# Crystals that contain bismuth: formation energy and density of states near the Fermi level

All the values in the table below come from calculations, not measurements: LDA in CP2K 2026.2 was used to work out the formation energy and density of states near the Fermi level of 17 crystals that contain bismuth.

```
crystal            formation energy (eV/atom)  DOS within 0.2 eV of the Fermi level (states/eV per atom)
AlIn2Bi3 (P3m1)                          0.02                                                        0.0
AlGa3Bi3As (Pmm2)                       -0.06                                                        0.0
AlGa3Bi3P (Pmm2)                        -0.05                                                        0.1
GaInBiP (Pmm2)                          -0.05                                                        0.1
YBi (rock salt)                         -1.06                                                        0.1
In2BiSb (P4mm)                           0.00                                                        0.2
Ni3Si5Bi (P3m1)                         -0.24                                                        0.3
GaBiN2 (P-4m2)                           0.22                                                        0.3
GeBiSbSe4 (R3m)                         -0.07                                                        0.4
GeBi2Se4 (R-3m)                         -0.08                                                        0.4
NiCu4AgBi2 (Pm)                          0.17                                                        0.4
Cr2BiIBr2 (Pmm2)                        -0.40                                                        0.5
MgPbBi2 (P4/mmm)                        -0.04                                                        0.5
InNi3Cu3Bi (Pm)                          0.09                                                        0.5
Bi2SbTe2S (P-3m1)                       -0.08                                                        0.5
Bi2Te (P4/nmm)                           0.11                                                        0.6
MoBiBr (P-6m2)                           0.13                                                        1.1
```

There is no clear link between the formation energy and the density of states near the Fermi level among these crystals.